Table of elastic constant C13, elastic constant C44, bulk modulus and elastic constant C11 for crystals that contain aluminium

Calculations with SevenNet-0 in SevenNet gave the elastic constant C13, elastic constant C44, bulk modulus and elastic constant C11 of the 8 crystals that contain aluminium shown below.

```
crystal	structure	C13 (GPa)	C44 (GPa)	bulk modulus (GPa)	C11 (GPa)
ZrNb2Mn8Al	P3m1	157.60	25.5	180.10	221.0
MnZnCrAl9	P-6m2	69.30	14.2	98.01	166.9
Hf2AlCu	P3m1	63.89	18.2	79.02	90.7
Al2Ga4As3P3	P-4m2	57.18	38.2	72.49	116.7
Al6AsP5	P3m1	54.72	29.2	83.64	128.3
EuAlGa3	I4mm	46.62	9.2	50.90	59.0
AlIn4As5	I-4	35.45	22.5	46.05	69.5
Al2TeS2	I4_1md	10.01	16.3	19.97	45.9
```

No crystal in the table exceeds the elastic constant C13 of ZrNb2Mn8Al, which is 157.60 GPa. None falls below that of Al2TeS2, which is 10.01 GPa. Crystals with a higher elastic constant C13 tend to have a higher bulk modulus as well. Hf2AlCu and Al6AsP5 depart from this. Hf2AlCu has the higher elastic constant C13 (63.89 GPa against 54.72 GPa), yet its bulk modulus is lower (79.02 GPa against 83.64 GPa). Whether each of these crystals can be synthesised is not established by such calculations. Some of them exist only on paper.